The values below are calculated with PBEsol in VASP and cover the degree of spin polarisation near the Fermi level, Fermi velocity and formation energy of 6 crystals that contain nickel.

```
crystal	degree of spin polarisation (%)	mean Fermi velocity (×10⁵ m/s)	formation energy (eV/atom)
Fe3Ni (I4/mmm)	28.7	2.62	0.058
Fe3Ni (R-3m)	42.4	2.98	0.035
FeCo2Ni (I-4m2)	54.0	3.07	-0.015
FeNi2Pt (R-3m)	63.3	3.25	-0.004
Co2Ni (I4/mmm)	72.8	3.04	0.008
Ni3Pd (Imm2)	82.7	1.91	0.081
```

Crystals with a higher formation energy tend to have a lower Fermi velocity, although the trend is not strict. The tendency does not hold for FeNi2Pt and FeCo2Ni. With a formation energy of -0.004 eV/atom, FeNi2Pt exceeds FeCo2Ni (-0.015 eV/atom) in this respect, but its Fermi velocity of 3.25 ×10⁵ m/s is higher than that of FeCo2Ni, which is 3.07 ×10⁵ m/s. Ni3Pd has the highest formation energy in the table (0.081 eV/atom), and FeCo2Ni has the lowest formation energy (-0.015 eV/atom).